### Crystals of space group I4/mmm that contain palladium: phonon-limited resistivity at 300 K, electron mean free path at 300 K, basal-plane product of resistivity and mean free path and volume per atom

Here are 6 crystals of space group I4/mmm that contain palladium. We calculated their phonon-limited resistivity at 300 K, electron mean free path at 300 K, basal-plane product of resistivity and mean free path and volume per atom with r2SCAN, using the unnamed plane-wave code.

| crystal | resistivity from phonons at 300 K (μΩ cm) | electron mean free path at 300 K (nm) | basal-plane product of resistivity and mean free path (×10⁻¹⁶ Ω m²) | volume per atom (Å³) |
|---|---|---|---|---|
| PdPt2 | 10.94 | 6 | 4.31 | 15.1 |
| Cu3Pd | 2.17 | 42 | 9.22 | 12.4 |
| Ag3Pd | 1.72 | 63 | 10.84 | 16.6 |
| Cu2Pd | 2.10 | 51 | 10.77 | 12.6 |
| CuPd3 | 15.25 | 10 | 6.98 | 14.2 |
| Au3Pd | 2.52 | 44 | 10.37 | 16.8 |

If you rank by the basal-plane product of resistivity and mean free path, you've also ranked by the electron mean free path at 300 K. The two orders are identical. For the basal-plane product of resistivity and mean free path, the two ends are Ag3Pd at 10.84 ×10⁻¹⁶ Ω m² and PdPt2 at 4.31 ×10⁻¹⁶ Ω m². Follow one element down its group: Cu3Pd 9.22 ×10⁻¹⁶ Ω m², Ag3Pd 10.84 ×10⁻¹⁶ Ω m², Au3Pd 10.37 ×10⁻¹⁶ Ω m². The basal-plane product of resistivity and mean free path neither rises nor falls the whole way.